Listed below are the density of states near the Fermi level, band gap and mean nearest-neighbour distance of 11 crystals that contain gallium, each computed at the r2SCAN level with the unnamed plane-wave code.

| crystal | structure | DOS within 0.2 eV of the Fermi level (states/eV per atom) | band gap (eV) | mean nearest-neighbour distance (Å) |
|---|---|---|---|---|
| GaInBN3 | I4mm | 0.1 | 0.0 | 1.828 |
| Ga2SbAsN2 | P3m1 | 0.1 | 0.0 | 2.138 |
| Sc2Ga2As3N | I4/mmm | 0.2 | 0.0 | 2.358 |
| Ga2Re | P6_3/mmc | 0.3 | 0.0 | 2.493 |
| VGa | Cmcm | 0.5 | 0.0 | 2.528 |
| GaCu2 | I4/mmm | 0.2 | 0.0 | 2.535 |
| Ga3Pt | Pm-3n | 0.4 | 0.0 | 2.575 |
| GaIn3S4 | Cmmm | 0.3 | 0.0 | 2.748 |
| TiGa2 | I4/mmm | 0.6 | 0.0 | 2.758 |
| GaAgSn | R3m | 0.4 | 0.0 | 2.803 |
| BaMgGa3 | I-4m2 | 0.3 | 0.0 | 2.845 |

Of the crystals in the table, BaMgGa3 had the largest mean nearest-neighbour distance (2.845 Å) and GaInBN3 the smallest mean nearest-neighbour distance (1.828 Å). Crystals with a higher density of states near the Fermi level generally had a larger mean nearest-neighbour distance, although the trend was not strict.

The trend was broken by VGa and BaMgGa3: although the density of states near the Fermi level was higher for VGa (0.5 states/eV per atom) than for BaMgGa3 (0.3 states/eV per atom), the mean nearest-neighbour distance of VGa was smaller, at 2.528 Å against 2.845 Å. A further exception was found for Ga2Re and GaCu2. Although the density of states near the Fermi level of Ga2Re was higher (0.3 states/eV per atom vs. 0.2 states/eV per atom), its mean nearest-neighbour distance of 2.493 Å was smaller than the 2.535 Å of GaCu2.